This section looks at 21 crystals that contain zirconium. For each of them, the density of states near the Fermi level and formation energy were calculated with r2SCAN, using the unnamed code.

| crystal | structure | DOS within 0.2 eV of the Fermi level (states/eV per atom) | formation energy (eV/atom) |
|---|---|---|---|
| ZrTe | WC type | 0.14 | -1.047 |
| Ba2ZrNbO6 | P4/mmm | 0.23 | -3.339 |
| Sr2ZrRuO6 | I4/m | 0.28 | -2.824 |
| ZrCoBC | P4/nmm | 0.29 | -0.672 |
| Zr4BN3 | Pm-3m | 0.30 | -1.672 |
| ZrHfMo2N4 | P2/m | 0.30 | -1.025 |
| ZrHf3N4 | Pm-3m | 0.31 | -1.891 |
| ZrN | rock salt | 0.32 | -1.943 |
| Zr2AlN | R-3m | 0.35 | -1.156 |
| ZrNb2CN2 | I4/mmm | 0.38 | -1.149 |
| ZrCuGe2 | P4/nmm | 0.39 | -0.512 |
| Zr2VCN2 | P3m1 | 0.39 | -1.399 |
| ZrTaN2 | P-3m1 | 0.40 | -1.263 |
| Zr3NbSi4 | Pmmm | 0.41 | -0.505 |
| ZrTi3N4 | Pm-3m | 0.42 | -1.877 |
| Zr2Mo3N5 | P-6m2 | 0.44 | -0.849 |
| ZrTiGe | R3m | 0.49 | -0.285 |
| Zr2Cu | I4/mmm | 0.57 | -0.137 |
| Zr2TiN | P6_3/mmc | 0.75 | -0.928 |
| LiZrNbAg | Pmm2 | 0.86 | 0.230 |
| ZrNb2C | P6_3/mmc | 0.94 | -0.367 |

The highest formation energy is found for LiZrNbAg and the lowest for Ba2ZrNbO6, with values of 0.230 eV/atom and -3.339 eV/atom. On the whole, the density of states near the Fermi level tends to be higher where the formation energy is higher. ZrCoBC departs from this tendency: its formation energy is higher than that of ZrTi3N4 (-0.672 eV/atom against -1.877 eV/atom), yet its density of states near the Fermi level is lower (0.29 states/eV per atom against 0.42 states/eV per atom). The same kind of deviation appears for ZrTe and ZrN. The formation energy of ZrTe is higher (-1.047 eV/atom against -1.943 eV/atom), while its density of states near the Fermi level, 0.14 states/eV per atom, is lower than the value of 0.32 states/eV per atom for ZrN.